**Degree of spin polarisation near the Fermi level and net spin moment per atom for a set of crystals that contain nickel**

For 11 crystals that contain nickel I calculated the degree of spin polarisation near the Fermi level and net spin moment per atom with r2SCAN+rVV10, running the calculations in the unnamed code. The table lists the results. All structures come from an earlier relaxation with PBE, and I used them as they were. The mean atomic mass follows from the chemical formula alone, so it is not a computed result.

```
crystal     structure  degree of spin polarisation (%)  net moment per atom (μB)  mean atomic mass (u)
Fe4Ni            I4/m                               57                       2.4                  56.4
FeNi           P4/mmm                               56                       1.8                  57.3
Fe2CoNi            Cm                               61                       2.0                  57.3
FeCoNi           P3m1                               72                       1.8                  57.8
MnCo2Ni          Pmm2                               64                       1.9                  57.9
FeNi3            Pmmn                               61                       1.3                  58.0
Mn3Ni3SbP2        P-6                               16                       1.1                  58.3
Ni2Cu          I4/mmm                               72                       0.4                  60.3
Ni3Ru            R-3m                               33                       0.6                  69.3
Ni3Sb            R-3m                               49                       0.3                  74.5
Ni3Ir            R-3m                               61                       0.8                  92.1
```

In this table I see no clear relation between the net spin moment per atom and the degree of spin polarisation near the Fermi level. The mean degree of spin polarisation near the Fermi level comes to 66 % over the 3 crystals that contain cobalt, and to 51 % over all others.